**Change in volume per atom and distance to the site's neighbours for a set of point defects in crystals that contain lithium**

The table below lists the change in volume per atom and distance to the site's neighbours of 11 point defects in crystals that contain lithium, all calculated with SevenNet-l3i5+D3(BJ) in SevenNet.

| crystal | crystal structure | defect | change in volume (%) | mean distance to neighbours (Å) |
|---|---|---|---|---|
| Li2ZnGeO4 | Pc | 6.25% N | 0.6 | 1.97 |
| Li2TaNbO6 | R3 | Ti-doped, cell of 40 atoms | -0.5 | 1.99 |
| Li2ZrTeO6 | R3 | Nb-doped, cell of 40 atoms | 0.7 | 2.01 |
| LiCoO2 | R-3m | Sn-doped, +2% biaxial strain in the (0001) plane, cell of 52 atoms | 3.6 | 2.07 |
| LiTaO3 | R3c | Re-doped, cell of 40 atoms | 1.3 | 2.14 |
| Li2ScInO4 | I-4m2 | Na-doped, cell of 32 atoms | 2.2 | 2.26 |
| LiAg3Cl4 | P-43m | 8.33% Mg | -0.2 | 2.36 |
| LiAlO2 | P4_12_12 | 25% Cd | 9.5 | 2.36 |
| Li2CdSnS4 | Pmn2_1 | As-doped, cell of 32 atoms | 1.0 | 2.53 |
| LiLa4AuO8 | Cmmm | Ba-doped, cell of 28 atoms | 2.7 | 2.61 |
| Li3Bi | Fm-3m | S-doped, cell of 32 atoms | -2.1 | 2.62 |

The distance to the site's neighbours ranges from 1.97 Å for Li2ZnGeO4 with 6.25% N up to 2.62 Å for S-doped Li3Bi. No clear trend links the distance to the site's neighbours to the change in volume per atom in this set of results. Averaged over the 8 crystals that contain oxygen, the distance to the site's neighbours is 2.18 Å, compared with 2.50 Å for the rest.